**Computed density of states near the Fermi level, surface energy and mean nearest-neighbour distance for films with (110) faces**

The table below lists the density of states near the Fermi level, surface energy and mean nearest-neighbour distance of 8 films with (110) faces, all of which were calculated with PBE in the unnamed code.

| crystal | crystal structure | film | DOS within 0.2 eV of the Fermi level (states/eV per atom) | surface energy (J/m²) | mean nearest-neighbour distance (Å) |
|---|---|---|---|---|---|
| CoNiSi2(110) | Pmm2 | 4.4 Å | 0.81 | 1.267 | 2.305 |
| ZrOs(110) | CsCl type | 9.3 Å | 0.78 | 2.339 | 2.769 |
| Mo(110) | bcc | 20.1 Å | 0.78 | 2.929 | 2.699 |
| AlCo(110) | CsCl type | 8.0 Å | 0.73 | 2.166 | 2.437 |
| FeCo(110) | CsCl type | 12.1 Å | 0.65 | 2.299 | 2.429 |
| W(110) | bcc | 13.5 Å | 0.63 | 3.275 | 2.711 |
| Al2CoCu(110) | P4/mmm | 6.1 Å | 0.56 | 1.557 | 2.481 |
| AlRh(110) | CsCl type | 12.7 Å | 0.32 | 1.778 | 2.553 |

On the whole, the surface energy is higher where the mean nearest-neighbour distance is larger, even if not every pair of crystals follows this pattern. An exception to the trend appears when Al2CoCu(110) is compared with FeCo(110). The mean nearest-neighbour distance of Al2CoCu(110), 2.481 Å, is larger than that of FeCo(110), 2.429 Å, and still its surface energy is lower, 1.557 J/m² against 2.299 J/m². The mean nearest-neighbour distance of ZrOs(110), 2.769 Å, is the largest in the set, whereas that of CoNiSi2(110), 2.305 Å, is the smallest.